**Computed elastic constant C12 and Debye temperature across crystals that contain oxygen**

This entry collects 9 crystals that contain oxygen. For each one, the elastic constant C12 and Debye temperature were calculated with PBE, and the runs were done in VASP 6.6.1.

```
crystal              structure  C12 (GPa)  elastic Debye temperature (K)
GeO2                  P4_12_12          0                          327.9
LiCdPO4                    I-4         42                          334.8
SrNbAsO6                  P312        113                          421.0
NaLaHf2O6               P4/mmm         65                          469.2
CaHfO3        cubic perovskite         72                          527.4
BaSr2TiSn2O9             P-3m1         88                          533.8
GeO2                  P4_2/mnm        142                          701.6
LiAlO2                    R-3m         86                          897.4
Al2O3                     R-3c        149                          986.1
```

The Debye temperature spans a range from 327.9 K for GeO2 (P4_12_12) up to 986.1 K for Al2O3, which mark the lowest and highest values in the set. There is a general tendency for a higher Debye temperature to go with a higher elastic constant C12. Do not expect it to hold for every pair. A case that breaks the pattern is CaHfO3. Its Debye temperature of 527.4 K is higher than the 421.0 K of SrNbAsO6, and yet its elastic constant C12, at 72 GPa, is lower than the 113 GPa of SrNbAsO6.